What follows is a set of 13 films with (11-20) faces, with the ionisation energy, electron affinity and minimum direct gap of each worked out by calculation with WC in SIESTA. The crystal structures had already been relaxed with PBE before these calculations were made.

| crystal | crystal structure | film | ionisation energy (eV) | electron affinity (eV) | minimum direct gap (eV) |
|---|---|---|---|---|---|
| AlGa2P3(11-20) | P3m1 | 5.8 Å | 5.409 | 4.94 | 0.6 |
| Ba2ScTaS6(11-20) | R-3 | 10.6 Å | 5.742 | 4.93 | 0.8 |
| AlInCdO4(11-20) | R3m | 5.0 Å | 5.603 | 4.77 | 0.9 |
| Si4Ge2SnC3(11-20) | R3m | 3.5 Å | 4.614 | 4.04 | 0.7 |
| AlBSbAs(11-20) | R3m | 3.9 Å | 5.106 | 3.94 | 1.2 |
| Na2TaNbO6(11-20) | R-3 | 8.3 Å | 6.188 | 3.84 | 2.3 |
| AgBiAsI(11-20) | P3m1 | 4.3 Å | 4.895 | 3.73 | 1.3 |
| MgCd2Te2Se(11-20) | P3m1 | 6.8 Å | 5.524 | 3.63 | 1.9 |
| TiSiC2(11-20) | P3m1 | 6.4 Å | 4.352 | 3.51 | 0.9 |
| Si5Ge(11-20) | P3m1 | 3.9 Å, H-capped | 5.042 | 2.95 | 2.1 |
| YAlO3(11-20) | R-3c | 8.0 Å | 6.341 | 2.44 | 3.9 |
| CaBe2CS(11-20) | P3m1 | 3.4 Å | 2.752 | 1.20 | 1.6 |
| LaYO3(11-20) | P3m1 | 5.7 Å | 3.646 | 0.60 | 3.2 |

The minimum direct gap spans the range from 0.6 eV for AlGa2P3(11-20) to 3.9 eV for YAlO3(11-20). The minimum direct gap and the electron affinity pull in opposite directions for most of these crystals, a larger minimum direct gap generally coming with a smaller electron affinity. The comparison of Na2TaNbO6(11-20) with TiSiC2(11-20) goes against the trend. With 2.3 eV to 0.9 eV, Na2TaNbO6(11-20) has the larger minimum direct gap, but with 3.84 eV to 3.51 eV, its electron affinity is the larger of the two. A mean minimum direct gap of 2.6 eV for the 4 crystals that contain oxygen compares with 1.2 eV for all the others.